Below are 13 films that contain aluminium. For each one, the table gives electron affinity and minimum direct gap. The values come from HSEsol calculations in VASP. Before these calculations, the structures had been relaxed with r2SCAN.

| crystal | crystal structure | film | electron affinity (eV) | minimum direct gap (eV) |
|---|---|---|---|---|
| Y2ScAlO6(11-20) | P-6m2 | 5.3 Å | 1.6 | 4.3 |
| AlBN2(11-20) | P3m1 | 7.1 Å | 2.1 | 3.7 |
| Al3As2P(11-20) | P3m1 | 4.0 Å | 3.5 | 3.0 |
| AlInAs2(11-20) | P3m1 | 8.3 Å | 3.6 | 2.1 |
| AlAs(110) | zinc blende | 14.1 Å | 4.3 | 2.0 |
| ScAl2InN4(11-20) | P3m1 | 5.0 Å | 3.3 | 2.0 |
| AlGaSbAs(11-20) | R3m | 8.3 Å | 3.9 | 1.7 |
| AlIn2As3(100) | I-4m2 | 6.3 Å | 4.6 | 1.4 |
| Al3In2P5(11-20) | R3m | 6.0 Å | 4.7 | 1.3 |
| AlGa4P5(11-20) | R3m | 5.8 Å | 4.9 | 1.2 |
| Al4InSb4P(100) | I-4 | 19.2 Å | 4.3 | 1.1 |
| AlGeP(11-20) | P3m1 | 9.8 Å | 4.6 | 0.9 |
| Al2Ga3SbAs3N3(10-10) | P31m | 15.4 Å | 4.1 | 0.8 |

The minimum direct gap ranges from 0.8 eV for Al2Ga3SbAs3N3(10-10) to 4.3 eV for Y2ScAlO6(11-20). Compare electron affinity and minimum direct gap. In most cases, the crystal with the larger electron affinity has the smaller minimum direct gap. Compare Al3In2P5(11-20) with Al2Ga3SbAs3N3(10-10). Al3In2P5(11-20) has the larger electron affinity: 4.7 eV against 4.1 eV. Its minimum direct gap is larger, though: 1.3 eV against 0.8 eV. The mean minimum direct gap is 1.2 eV for the 3 crystals that contain antimony, and 2.2 eV for the others.